The table lists band gap and lattice parameter a for 8 crystals of space group P6_3mc, calculated with WC in Quantum ESPRESSO 7.5.

```
crystal  band gap (eV)   a (Å)
ScAuGe            0.00  4.3145
CuCSN             1.85  3.7567
YInCO             1.09  3.5863
YScCO             1.24  3.5183
YGaCO             1.64  3.4591
YAlCO             1.35  3.4289
HfSiC2            0.97  3.2931
ZrSiC2            0.78  3.2904
```

The largest lattice parameter a in the table belongs to ScAuGe, at 4.3145 Å. At the other end is ZrSiC2, with 3.2904 Å. We see no clear relation between the lattice parameter a and the band gap here. The lattice parameter a grows steadily along YAlCO 3.4289 Å, YGaCO 3.4591 Å, YInCO 3.5863 Å, where a single element is replaced by the next one down its group.